We calculated the net spin moment per atom, density of states near the Fermi level and mean nearest-neighbour distance of 9 films that contain nickel with LDA, using SIESTA 5.4.2, and the results are collected in the table.

```
crystal          crystal structure                    film  net moment per atom (μB)  DOS within 0.2 eV of the Fermi level (states/eV per atom)  mean nearest-neighbour distance (Å)
Ni3Cu2Ag(11-20)                  –  7 Å, Ag at the surface                       0.2                                                      1.098                                 2.39
NiCu(11-20)                      –  7 Å, Cu at the surface                       0.2                                                      1.074                                 2.36
Ni3Cu2Pt(11-20)                  –  7 Å, Pt at the surface                       0.3                                                      1.344                                 2.41
NiPd(11-20)                   R-3m                   8.0 Å                       0.5                                                      1.676                                 2.46
CoNi2(0001)              CdI2 type                   6.0 Å                       1.0                                                      1.428                                 2.38
CoNi(110)                   P4/mmm                   8.6 Å                       1.2                                                      1.357                                 2.37
FeNiPd(010)                   Imm2                   8.8 Å                       1.3                                                      1.057                                 2.45
MnNiSb(110)           half-Heusler                   6.2 Å                       1.3                                                      0.484                                 2.44
FeNi(100)                     Pmmn                   5.0 Å                       1.7                                                      1.309                                 2.36
```

We see no systematic link between the mean nearest-neighbour distance and the net spin moment per atom among these crystals.